# Calculated mean nearest-neighbour distance and surface energy of films that contain cadmium

For 12 films that contain cadmium, we calculated the mean nearest-neighbour distance and surface energy with PET-OMat-S, using UPET 0.3.1. The results are collected in the table below.

| crystal | crystal structure | film | mean nearest-neighbour distance (Å) | surface energy (J/m²) |
|---|---|---|---|---|
| ZnCdSeS(11-20) | P3m1 | 6.2 Å | 2.3927 | 0.300 |
| SmCd(110) | CsCl type | 5.4 Å | 3.1652 | 0.817 |
| Al5Cd2(100) | I4/mmm | 5.9 Å | 2.7714 | 0.569 |
| Cd2SnTe3(100) | I4/mmm | 8.8 Å | 2.9104 | 0.147 |
| CdZnS2(11-20) | R3m | 3.9 Å | 2.3285 | 0.263 |
| Mn3CdTe4(10-10) | P-3m1 | 3.7 Å | 2.8143 | 0.347 |
| Zn2CdHgS4(11-20) | P3m1 | 4.0 Å | 2.3493 | 0.201 |
| MgZn2CdS4(010) | Cm | 7.8 Å | 2.3468 | 0.363 |
| ThCd2(10-11) | P6/mmm | 8.0 Å | 3.0621 | 0.820 |
| Cd3SeS2(100) | Imm2 | 6.3 Å | 2.5334 | 0.344 |
| CdTe(11-20) | wurtzite | 11.7 Å | 2.8243 | 0.161 |
| MgZn3CdS5(11-20) | R3m | 5.8 Å | 2.3337 | 0.411 |

In this table, the surface energy and the mean nearest-neighbour distance show no clear relation.